Computed ionisation energy and band gap of films with (010) faces

Listed below are 9 films with (010) faces. For each, the ionisation energy and band gap were calculated with PW91, using GPAW 26.7.0. The crystal structures had been relaxed with PBEsol before these calculations.

| crystal | crystal structure | film | ionisation energy (eV) | band gap (eV) |
|---|---|---|---|---|
| SnPb2TeSe2(010) | Immm | 13.1 Å | 3.9 | 0.437 |
| Si3GeSn2(010) | Imm2 | 8.3 Å, H-capped | 4.4 | 0.771 |
| Al3GaSb3P(010) | Cm | 8.5 Å | 4.8 | 0.828 |
| Si3Ge2Sn(010) | Imm2 | 8.1 Å, H-capped | 4.5 | 0.890 |
| Si5Sn(010) | Imm2 | 5.9 Å, H-capped | 4.4 | 1.138 |
| AlGa2In2As5(010) | Cm | 8.2 Å | 5.0 | 1.190 |
| SnSiO4(010) | Cmmm | 9.7 Å | 6.9 | 1.231 |
| Nb2O5(010) | Pmmn | 6.4 Å | 5.8 | 1.638 |
| GaAlP2(010) | Pmc2_1 | 20.0 Å | 5.5 | 1.641 |

SnSiO4(010) has the highest ionisation energy, with 6.9 eV. SnPb2TeSe2(010) has the lowest, with 3.9 eV. A higher ionisation energy tends to go with a larger band gap. The rule does not hold for every pair. Al3GaSb3P(010) and Si5Sn(010) go against this tendency. Al3GaSb3P(010) has the higher ionisation energy of the two (4.8 eV against 4.4 eV). Yet its band gap is smaller (0.828 eV against 1.138 eV).